### Computed values for crystals of space group Cm that contain carbon: density and Debye temperature

Here we turn to 11 crystals of space group Cm that contain carbon, whose density and Debye temperature were calculated with MACE-MPA-0. All calculations were made in MACE, and the table below sets out the results. Whether all of these crystals can be made is not something a calculation of this kind can show, and some are known only on paper.

| crystal | density (g/cm³) | elastic Debye temperature (K) |
|---|---|---|
| Si4Ge3Sn2C | 4.5 | 303 |
| Ta3Nb2C5 | 11.2 | 412 |
| Ta2Nb4C3 | 10.2 | 431 |
| MnSiCO | 3.9 | 432 |
| TaVCN | 10.5 | 495 |
| Nb3Si4Ge2C5 | 5.6 | 500 |
| Si10GeC | 2.7 | 501 |
| Zr3W3C5 | 10.7 | 514 |
| Nb4CN3 | 8.0 | 621 |
| Ti5Mo2C3N4 | 6.3 | 795 |
| GeB12C2 | 3.1 | 1062 |

The highest density in the table belongs to Ta3Nb2C5 (11.2 g/cm³), the lowest to Si10GeC (2.7 g/cm³). One looks in vain here for a clear link between the density and the Debye temperature. If we separate the 3 crystals that contain tantalum from the rest, the mean density is 10.6 g/cm³ in the first group and 5.6 g/cm³ in the second.